Table of Debye temperature, shear modulus, density and minimum optical phonon frequency for crystals that contain nitrogen

This section records the Debye temperature, shear modulus, density and minimum optical phonon frequency calculated for 9 crystals that contain nitrogen. All values came from PET-OMat-S+D3(BJ) calculations carried out in UPET.

| crystal | elastic Debye temperature (K) | shear modulus (GPa) | density (g/cm³) | min. optical phonon at Γ (cm⁻¹) |
|---|---|---|---|---|
| Sr3NCl3 (Pm-3m) | 328.95 | 30.43 | 3.4 | −108.51 |
| YScN2 (I4_1/amd) | 712.51 | 134.98 | 5.2 | 70.89 |
| Sc3Al2N5 (Immm) | 932.49 | 159.74 | 4.3 | 93.40 |
| ScIn2N3 (Cmc2_1) | 389.33 | 47.99 | 5.7 | 98.44 |
| Y3Sc2InN6 (P2/m) | 617.14 | 114.31 | 5.9 | 100.04 |
| ScGaInN3 (P3m1) | 560.37 | 95.77 | 6.7 | 108.40 |
| YSc2N3 (C2/m) | 761.83 | 142.48 | 5.0 | 145.20 |
| SiGe5N8 (R-3m) | 844.15 | 186.48 | 6.2 | 150.43 |
| InAlN2 (P-4m2) | 539.40 | 79.45 | 5.5 | 204.07 |

Crystals with a higher Debye temperature tended to have a higher shear modulus as well. Compared with SiGe5N8, Sc3Al2N5 had a higher Debye temperature, 932.49 K against 844.15 K, and yet a lower shear modulus, 159.74 GPa against 186.48 GPa, contrary to the tendency. Splitting the table gave a mean Debye temperature of 526.56 K for the 4 crystals that contain indium and of 715.99 K for the others.

In the table of phonon frequencies, a negative value stood for an imaginary frequency, which meant that the structure was not stable in this form.